Elastic constant C44 and density of crystals of the CsCl type

We use GPAW with r2SCAN+D3(BJ) to calculate the elastic constant C44 and density of 6 crystals of the CsCl type. The table shows the results.

```
crystal,C44 (GPa),density (g/cm³)
LiMg,31.34,1.32
CsCl,11.39,4.06
CsI,7.94,4.53
LiIn,45.54,5.44
LiHg,32.83,9.80
LiAu,45.73,11.64
```

As a rule, the table shows a higher density for crystals whose elastic constant C44 is higher. The trend breaks for LiMg and CsI. Although the elastic constant C44 of LiMg is higher (31.34 GPa, compared with 7.94 GPa for CsI), the density of LiMg is lower (1.32 g/cm³, compared with 4.53 g/cm³). With an elastic constant C44 of 45.54 GPa for LiIn and 45.73 GPa for LiAu, the two crystals are almost equal in this respect, yet the density is 5.44 g/cm³ for LiIn and 11.64 g/cm³ for LiAu. The highest density we find is that of LiAu, 11.64 g/cm³, and the lowest density is that of LiMg, 1.32 g/cm³.